# A table of minimum direct gaps for crystals that contain zirconium

We report the minimum direct gaps of 7 crystals that contain zirconium, calculated at the G0W0@PBE level with ABINIT 10.8.3. The geometries used here come from earlier relaxations with rev-vdW-DF2. Unlike the other columns, the mean atomic mass follows from the composition.

| crystal | mean atomic mass (u) | minimum direct gap (eV) |
|---|---|---|
| ZrSe2 (CdI2 type) | 83.06 | 1.8 |
| ZrS2 (CdI2 type) | 51.78 | 2.5 |
| PbZrO3 (P4mm) | 69.28 | 3.3 |
| ZrSeS (P3m1) | 67.42 | 2.1 |
| ZrPtS4 (P2/m) | 69.09 | 1.5 |
| ZrI4 (P-43m) | 119.76 | 4.4 |
| ZrSO (P3m1) | 46.43 | 3.5 |

The minimum direct gap does not follow the mean atomic mass in any obvious way here.